For 13 single layers, the mean nearest-neighbour distance and electron affinity were calculated with LAK using VASP 6.6.1, and the results are given below.

| crystal | mean nearest-neighbour distance (Å) | electron affinity (eV) |
|---|---|---|
| Zr2SeS3 | 2.604 | 5.172 |
| W3MoS8 | 2.417 | 4.202 |
| BiBr3 | 2.911 | 4.166 |
| LiIO4 | 1.815 | 5.578 |
| GeBiSbTe2Se2 | 2.948 | 4.713 |
| B2SbN | 1.661 | 4.244 |
| GaP | 2.265 | 3.558 |
| Sc2Pb2S5 | 2.744 | 5.485 |
| InS | 2.551 | 4.450 |
| W3MoSe8 | 2.546 | 3.789 |
| Hf2TiSe3S3 | 2.531 | 5.225 |
| HfS2 | 2.556 | 4.910 |
| GaTe | 2.619 | 3.727 |

The electron affinity ranges from 3.558 eV for GaP to 5.578 eV for LiIO4. The data give no sign of a clear connection between electron affinity and mean nearest-neighbour distance. A mean electron affinity of 4.907 eV holds for the 6 crystals that contain sulfur, and a mean of 4.254 eV for all others.